Crystals of three elements: density and maximum atomic spin moment

For this exercise, 11 crystals of three elements were calculated with PBEsol in the unnamed plane-wave code, and the table gives their density and maximum atomic spin moment.

| crystal | structure | density (g/cm³) | max. spin moment of an atom (μB) |
|---|---|---|---|
| Fe3Ni4Pt | I4/mmm | 10.851 | 2.8 |
| ZrHfFe4 | P-6m2 | 9.995 | 1.7 |
| CoNi6Pd | P4/mmm | 9.791 | 1.8 |
| Fe7Co4Ni3 | P4/mmm | 8.652 | 2.7 |
| Co5Si3Ge2 | C2/m | 7.857 | 0.6 |
| Nd2MnO4 | Fmmm | 7.678 | 3.1 |
| LuMoO4 | Cmmm | 7.479 | 0.6 |
| GdB3C3 | R3m | 5.495 | 6.8 |
| BaMn2Si2 | I4/mmm | 5.208 | 2.5 |
| MnAl2B6 | R-3m | 4.037 | 0.9 |
| Mg2MnS3 | I-4m2 | 2.565 | 3.8 |

Looking down the density column, the largest value belongs to Fe3Ni4Pt (10.851 g/cm³) and the smallest to Mg2MnS3 (2.565 g/cm³). For this set, the density and the maximum atomic spin moment appear to be unrelated.